We calculated the volume per atom and band gap of 7 crystals that contain fluorine with PBEsol in GPAW 26.7.0. The table collects the results.

```
crystal   structure  volume per atom (Å³)  band gap (eV)
VTeF2        P4/mmm                  19.3          0.000
AgAuF4       I4/mcm                  14.6          0.637
CsPbF3          R3c                  21.7          3.297
Cs2BrF       P4/mmm                  39.1          4.299
RbHClF         Ima2                  21.3          5.068
Sr4Cl5F3      P-43m                  23.7          5.137
LuScF6        P-3m1                  12.7          5.970
```

The volume per atom is largest for Cs2BrF (39.1 Å³) and smallest for LuScF6 (12.7 Å³). No clear relation between volume per atom and band gap appears in these data. As is usual for PBEsol, the calculated band gaps are expected to be smaller than measured ones.